Calculations with r2SCAN in GPAW give the ionisation energy, electron affinity and band gap of 7 sheets that contain tungsten, collected in the table. All structures had been relaxed with rev-vdW-DF2 prior to these calculations.

```
crystal	form	ionisation energy (eV)	electron affinity (eV)	band gap (eV)
WTeSe	4 layers	3.59	3.20	0.394
WTe2	3 layers	4.74	3.70	1.043
WMoTe4	2 layers	4.86	3.77	1.093
WMoTe2Se2	single layer	5.05	3.67	1.378
WSe2	turned 180°, Se over a hollow	5.26	3.65	1.617
WS2	2 layers	5.53	3.96	1.570
WO2	single layer	6.66	5.12	1.543
```

A larger electron affinity mostly goes with a higher ionisation energy. The trend does not hold for WTe2 and WSe2. Although the electron affinity of WTe2 is larger (3.70 eV versus 3.65 eV), its ionisation energy, 4.74 eV, is lower than that of WSe2, 5.26 eV. At the extremes of electron affinity lie WO2, with 5.12 eV, and WTeSe, with 3.20 eV. Averaged over the 4 crystals that contain tellurium, the electron affinity is 3.58 eV. The remaining crystals average 4.24 eV.